### Table of maximum atomic spin moment and mean nearest-neighbour distance for crystals of space group P-6m2

The table lists the maximum atomic spin moment and mean nearest-neighbour distance of 10 crystals of space group P-6m2, calculated with PBE in VASP. The column of mean atomic mass derives from composition alone. It should be kept in mind that such calculations do not establish whether these crystals can all be made. Some exist only on paper.

| crystal | mean atomic mass (u) | max. spin moment of an atom (μB) | mean nearest-neighbour distance (Å) |
|---|---|---|---|
| FePd9 | 101.4 | 3.035 | 2.724 |
| Co2Ru4WMo | 100.2 | 1.349 | 2.609 |
| BaV2PbSe6 | 92.0 | 1.077 | 2.702 |
| Mn4Sb3As | 82.5 | 3.257 | 2.677 |
| Cr2SbAs | 75.2 | 2.739 | 2.615 |
| TiTaN2 | 64.2 | 0.543 | 2.192 |
| Mn6AlSn | 59.4 | 1.921 | 2.533 |
| ScV2IN2 | 50.3 | 0.293 | 2.162 |
| MnMoCS | 48.7 | 2.382 | 2.190 |
| Y2MnNiO6 | 38.7 | 3.488 | 1.974 |

The largest maximum atomic spin moment in the table belongs to Y2MnNiO6 (3.488 μB), the smallest to ScV2IN2 (0.293 μB). Knowing the maximum atomic spin moment of a crystal in this table says little about its mean nearest-neighbour distance. Averaged over the 4 crystals that contain manganese, the maximum atomic spin moment is 2.762 μB. The remaining crystals average 1.506 μB.